# Net spin moment per atom and formation energy of crystals that contain vanadium from calculation

For 17 crystals that contain vanadium I calculated the net spin moment per atom and formation energy with rVV10, running the calculations in VASP 6.6.1. The results are in the table that follows. I did not calculate the mean atomic mass. It comes directly from the chemical formula.

| crystal | structure | net moment per atom (μB) | formation energy (eV/atom) | mean atomic mass (u) |
|---|---|---|---|---|
| VMnP2S6 | C2 | 0.200 | -0.5713 | 36 |
| VCoP2S6 | C2 | 0.000 | -0.4781 | 36 |
| VCrS4 | P-6m2 | 0.138 | -0.8561 | 39 |
| TiVMo2S8 | P-1 | 0.082 | -0.9367 | 46 |
| VSnS4 | P2/m | 0.019 | -0.6409 | 50 |
| VPtSnS6 | Cm | 0.117 | -0.5823 | 62 |
| VSe2 | P-3m1 | 0.258 | -0.6296 | 70 |
| ZrTi2VSe8 | P-3m1 | 0.089 | -0.9973 | 72 |
| VPtSe2S2 | C2/m | 0.193 | -0.5175 | 78 |
| ZrVMo2Se8 | P-3m1 | 0.093 | -0.6179 | 80 |
| VSnSe4 | P2/m | 0.000 | -0.4103 | 81 |
| HfVPd3Se10 | Cm | 0.049 | -0.4834 | 89 |
| TiVP2Te6 | C2 | 0.165 | -0.1412 | 93 |
| ZrHf2VSe8 | P-3m1 | 0.091 | -1.0970 | 94 |
| VNi3Te8 | C2/m | 0.153 | -0.1613 | 104 |
| HfVPd3Te10 | Cm | 0.067 | -0.3200 | 122 |
| VPtTe4 | P2/m | 0.264 | -0.2485 | 126 |

Averaged over the 3 crystals that contain platinum, the net spin moment per atom is 0.191 μB, compared with 0.100 μB for the remaining crystals. The mean atomic mass and the net spin moment per atom do not appear to be related in any clear way here.